The table lists the net spin moment per atom, volume per atom and density of 9 crystals of four elements, which we calculate with PBE in VASP. The formula alone fixes the mean atomic mass, so the calculations do not affect it.

| crystal | structure | net moment per atom (μB) | volume per atom (Å³) | density (g/cm³) | mean atomic mass (u) |
|---|---|---|---|---|---|
| La2CuRuSb4 | P-4m2 | 0.0 | 25.488 | 7.6 | 116 |
| CoNi2Ir3Si3 | P3m1 | 0.3 | 14.503 | 10.7 | 93 |
| InFeBi2O6 | R3 | 0.5 | 14.032 | 8.1 | 68 |
| Fe3WMo2Ge2 | Pmm2 | 0.8 | 13.915 | 10.3 | 86 |
| AlFeNiRu | F-43m | 1.0 | 12.712 | 7.9 | 61 |
| Hf2TiNbO8 | P2/m | 0.0 | 12.061 | 7.2 | 52 |
| LiFePd2O4 | C2/m | 0.3 | 10.652 | 6.6 | 42 |
| Ti2TaCN2 | P3m1 | 0.2 | 10.549 | 8.3 | 53 |
| HfTiFe2H2 | Amm2 | 0.1 | 10.345 | 9.1 | 57 |

Where the volume per atom is larger, the mean atomic mass is usually higher too. An exception is Hf2TiNbO8, whose volume per atom of 12.061 Å³ is larger than that of HfTiFe2H2 (10.345 Å³), while its mean atomic mass, 52 u, is lower than that of HfTiFe2H2, 57 u. The table places La2CuRuSb4 at the top in volume per atom, with 25.488 Å³, and HfTiFe2H2 at the bottom, with 10.345 Å³.